**Maximum zone-centre phonon frequency without LO shift and density for a set of crystals that contain lutetium**

The maximum zone-centre phonon frequency without LO shift and density were calculated for 14 crystals that contain lutetium. The method is PET-OMAD-S. The program is UPET. The calculations do not give the mean atomic mass. The formula does.

```
crystal             mean atomic mass (u)  max. phonon at Γ, no LO shift (cm⁻¹)  density (g/cm³)
LuIr (CsCl type)                     184                                   126             16.7
LuInAu2 (Heusler)                    171                                   112             14.3
LuPd2Pb (Heusler)                    149                                   111             13.0
Lu3TlC (Pm-3m)                       148                                   389             11.7
Lu3InC (Pm-3m)                       130                                   388             10.3
LuSe (rock salt)                     127                                   145              9.6
LuGaSn (Imma)                        121                                   241              9.1
LuGa3 (Cu3Au type)                    96                                   180              8.9
Cs3LuBr3Cl3 (R3m)                     92                                   248              3.7
Ba3Lu2S6 (I4/mmm)                     87                                   349              5.1
LuTaO4 (I4_1/amd)                     70                                   890              8.2
LuScN2 (C2/m)                         62                                   607              8.6
LuNi2B2C (I4/mmm)                     54                                  1305              8.8
LuVO4 (I4_1/amd)                      48                                   853              6.2
```

The maximum zone-centre phonon frequency without LO shift is highest for LuNi2B2C (1305 cm⁻¹) and lowest for LuPd2Pb (111 cm⁻¹). The maximum zone-centre phonon frequency without LO shift and the mean atomic mass tend to move in opposite directions. A higher maximum zone-centre phonon frequency without LO shift mostly goes with a lower mean atomic mass.

Compare Lu3TlC and LuGa3. Lu3TlC has a higher maximum zone-centre phonon frequency without LO shift, 389 cm⁻¹ against 180 cm⁻¹. Yet its mean atomic mass is higher, 148 u against 96 u. Compare also LuIr with LuPd2Pb. LuIr has the higher maximum zone-centre phonon frequency without LO shift of the two (126 cm⁻¹ and 111 cm⁻¹). Even so, the mean atomic mass of LuIr is higher: 184 u, against 149 u for LuPd2Pb.